For 17 crystals of space group I-42d, the mean nearest-neighbour distance and formation energy given below were calculated with PET-OMat-S, using UPET.

| crystal | mean nearest-neighbour distance (Å) | formation energy (eV/atom) |
|---|---|---|
| GaAgTe2 | 2.7123 | −0.29 |
| InBN2 | 1.7635 | −0.28 |
| GeSnN2 | 2.0586 | 0.28 |
| BeSiAs2 | 2.2969 | −0.22 |
| ZnSnAs2 | 2.5396 | −0.18 |
| Ga2SiSe | 2.4552 | −0.25 |
| ZrSi2N4 | 1.7993 | −1.17 |
| SiSnC2 | 1.9806 | 0.28 |
| In2GeTe | 2.7410 | −0.16 |
| Mg2SeS | 2.5038 | −1.33 |
| GaAlAs2 | 2.4842 | −0.40 |
| Si2PbN4 | 1.8130 | −0.31 |
| InCuTe2 | 2.6678 | −0.28 |
| ZnCN2 | 1.4249 | −0.15 |
| GaAgSe2 | 2.5144 | −0.45 |
| NaInS2 | 2.5676 | −0.88 |
| GaInN2 | 2.0308 | −0.22 |

The mean nearest-neighbour distance is largest for In2GeTe, at 2.7410 Å, and smallest for ZnCN2, at 1.4249 Å. The values show no systematic dependence of the mean nearest-neighbour distance on the formation energy.